Here are calculated Young's modulus and entropy at 298 K for 9 crystals of space group Cmc2_1. The calculations were done with PET-OMAD-S in UPET 0.3.1.

| crystal | Young's modulus (GPa) | entropy at 298 K (J/(K·mol of atoms)) |
|---|---|---|
| AlB2N3 | 490.0 | 6.5 |
| Si2N2O | 232.1 | 11.0 |
| Al3P2N | 137.3 | 18.3 |
| Li2SiO3 | 124.9 | 13.4 |
| Al3As2N | 123.7 | 22.5 |
| Al2O3 | 120.4 | 14.3 |
| Si2P2O | 79.3 | 19.2 |
| Si2As2O | 74.8 | 24.6 |
| Cu2SiO3 | 51.7 | 22.5 |

Young's modulus ranges from 51.7 GPa for Cu2SiO3 up to 490.0 GPa for AlB2N3. As a rule, the higher the entropy at 298 K, the lower the Young's modulus, although the trend is not strict. One case against the trend: for Al3As2N the entropy at 298 K is 22.5 J/(K·mol of atoms) and the Young's modulus is 123.7 GPa, for Si2P2O the entropy at 298 K is 19.2 J/(K·mol of atoms) and the Young's modulus is 79.3 GPa. The higher entropy at 298 K here comes with the higher Young's modulus. Mean Young's modulus: 245.8 GPa for the 4 crystals that contain nitrogen, 90.2 GPa for all others. In the series Si2N2O 232.1 GPa, Si2P2O 79.3 GPa, Si2As2O 74.8 GPa, only one element changes, moving down its group, and the Young's modulus goes down every time.